We calculate the volume per atom and density of 10 crystals that contain barium with SevenNet-l3i5, using SevenNet, and collect the results in the table below. Unlike the other values, the mean atomic mass follows directly from the formula.

| crystal | structure | volume per atom (Å³) | mean atomic mass (u) | density (g/cm³) |
|---|---|---|---|---|
| Ba4Co2P3Cl3 | C2/m | 28.7 | 72.20 | 4.18 |
| BaAlBO3F2 | P-62c | 12.7 | 32.64 | 4.27 |
| BaCaTi2O6 | Amm2 | 12.7 | 36.91 | 4.83 |
| BaSr3Zr4O12 | Pm | 14.6 | 47.85 | 5.44 |
| Ba3ZrTi2O9 | Amm2 | 14.0 | 49.53 | 5.86 |
| BaZrO3 | cubic perovskite | 15.4 | 55.31 | 5.96 |
| Ba2LaRuO6 | R-3 | 16.1 | 61.06 | 6.28 |
| BaHfSO2 | P4/mmm | 18.4 | 75.98 | 6.86 |
| Ba2TaInO6 | Fm-3m | 14.8 | 66.64 | 7.47 |
| BaPd2As2 | I4/mmm | 21.9 | 100.00 | 7.57 |

As a rule, where the volume per atom is larger, the mean atomic mass is higher too. The tendency does not hold for Ba4Co2P3Cl3 and BaHfSO2. With 28.7 Å³ against 18.4 Å³, Ba4Co2P3Cl3 has the larger volume per atom, yet its mean atomic mass (72.20 u) is lower than that of BaHfSO2 (75.98 u).